# Formation energy and minimum direct gap for a set of crystals that contain zinc

For 14 crystals that contain zinc, the formation energy and minimum direct gap were calculated with r2SCAN using the unnamed plane-wave code. The results are given in the table.

```
crystal                formation energy (eV/atom)  minimum direct gap (eV)
ZnSiO3 (Imm2)                             −2.2882                      3.3
Zn4GaInO7 (P6_3/mmc)                      −1.7637                      1.5
Sr2ZnCu2S2O2 (I4/mmm)                     −1.6612                      1.6
Mg5ZnSe6 (P4/mmm)                         −1.2992                      1.5
MgZn3Cd2Se6 (P31m)                        −0.8969                      1.6
ZnCu2O4 (I4_1/amd)                        −0.8941                      0.8
Zn3CdSe4 (Cm)                             −0.8051                      1.5
Mg2ZnCdTe4 (Pm)                           −0.7984                      2.0
Zn6TeSe3S2 (P2)                           −0.6448                      1.0
Zn6SeS5 (P-62m)                           −0.6326                      0.8
ZnCu2SiSe2S2 (C2)                         −0.5849                      1.2
Zn5CdTe5S (P3m1)                          −0.5725                      0.7
Zn2CdSn3Se3S3 (P31m)                      −0.4949                      1.2
ZnCdHgTe3 (Imm2)                          −0.4296                      0.6
```

- For most pairs of crystals in the table, the one with the higher formation energy has the smaller minimum direct gap.
- An exception is Mg2ZnCdTe4: its formation energy is higher than that of Zn4GaInO7 (−0.7984 eV/atom against −1.7637 eV/atom), yet its minimum direct gap is larger (2.0 eV against 1.5 eV).
- A further exception is ZnCu2SiSe2S2: its formation energy of −0.5849 eV/atom is higher than that of ZnCu2O4 (−0.8941 eV/atom), yet its minimum direct gap of 1.2 eV is larger than that of ZnCu2O4 (0.8 eV).
- ZnCdHgTe3 has the highest formation energy of all entries, −0.4296 eV/atom, while ZnSiO3 has the lowest formation energy, −2.2882 eV/atom.